## Data set of point defects in crystals that contain lead: outward shift of the neighbours, maximum shift of a host atom and gap between filled and empty levels

The outward shift of the neighbours, maximum shift of a host atom and gap between filled and empty levels listed here for 9 point defects in crystals that contain lead are calculated values. We obtained them with PBEsol in VASP.

```
crystal     crystal structure                                                                        defect  mean outward shift of neighbours (Å)  max. shift of a host atom (Å)  gap between filled and empty levels (eV)
Pb4SeS3                 Pm-3m                                            Se-on-S antisite, cell of 32 atoms                                 0.047                           0.05                                     0.094
Pb2SeS                   R-3m  S-on-Se antisite, +1.5% biaxial strain in the (0001) plane, cell of 28 atoms                                −0.056                           0.06                                     0.056
SnPbSeS                   R3m                                            Pb-on-S antisite, cell of 28 atoms                                 0.123                           0.14                                     0.000
Sn2Pb3S5                 C2/m                                    Pb vacancy (site 2 of 2), cell of 29 atoms                                 0.112                           0.15                                     0.000
Sn2PbSe2S               P-3m1                                                  Sn vacancy, cell of 23 atoms                                 0.140                           0.28                                     0.000
Si2PbC3                P6_3mc                              C-on-Si antisite (site 2 of 2), cell of 36 atoms                                −0.224                           0.28                                     0.339
MgPb2Te2Se               P3m1                   Se-on-Pb antisite (next to 3 Se and 3 Te), cell of 24 atoms                                 0.123                           0.31                                     0.331
CdPbSeS                   R3m                                                  Se vacancy, cell of 27 atoms                                −0.081                           0.34                                     0.392
GePbS3                      –                                           Pb vacancy, sheet, cell of 19 atoms                                −0.027                           1.00                                     0.861
```

Across the table, a larger gap between filled and empty levels tends to go with a smaller outward shift of the neighbours. Compare the Se-on-Pb antisite in MgPb2Te2Se with the S-on-Se antisite in Pb2SeS. Although the Se-on-Pb antisite in MgPb2Te2Se has the larger gap between filled and empty levels (0.331 eV, against 0.056 eV), its outward shift of the neighbours of 0.123 Å is larger than the −0.056 Å of the S-on-Se antisite in Pb2SeS. Compare the Pb vacancy in GePbS3 with the C-on-Si antisite in Si2PbC3 as well: the Pb vacancy in GePbS3 has the larger gap between filled and empty levels of the two, 0.861 eV against 0.339 eV, and still its outward shift of the neighbours, −0.027 Å, is larger than the −0.224 Å found for the C-on-Si antisite in Si2PbC3. The Sn vacancy in Sn2PbSe2S has the largest outward shift of the neighbours in the table, at 0.140 Å. The smallest outward shift of the neighbours belongs to the C-on-Si antisite in Si2PbC3, at −0.224 Å.